## Summary of band gaps for crystals of space group P1

Calculations with r2SCAN0 in VASP 6.6.1 were carried out for 8 crystals of space group P1, and the resulting band gaps are collected below. Relaxation of the structures had been carried out beforehand with r2SCAN. The mean atomic mass follows directly from the formula of each crystal and is not a calculated result.

```
crystal       mean atomic mass (u)  band gap (eV)
Ga2CuAgSe4                      78            0.9
ZnCu2SnSe3S                     73            1.8
Cd2GeSnAsP3                     73            2.0
GaIn5As2P4                      76            2.0
Ga2CuAgTe3Se                    97            2.1
NaAg3Ge2S6                      57            3.1
Na3AgGe2S6                      43            3.6
ScInSiGeO7                      34            6.3
```

Of the crystals listed, ScInSiGeO7 has the largest band gap, at 6.3 eV, and Ga2CuAgSe4 the smallest, at 0.9 eV. On the whole, the mean atomic mass is lower where the band gap is larger, although the tendency is not strict. The tendency does not hold for Ga2CuAgTe3Se compared with ZnCu2SnSe3S. With band gap values of 2.1 eV and 1.8 eV, their mean atomic masses are 97 u and 73 u, so the mean atomic mass of Ga2CuAgTe3Se is higher.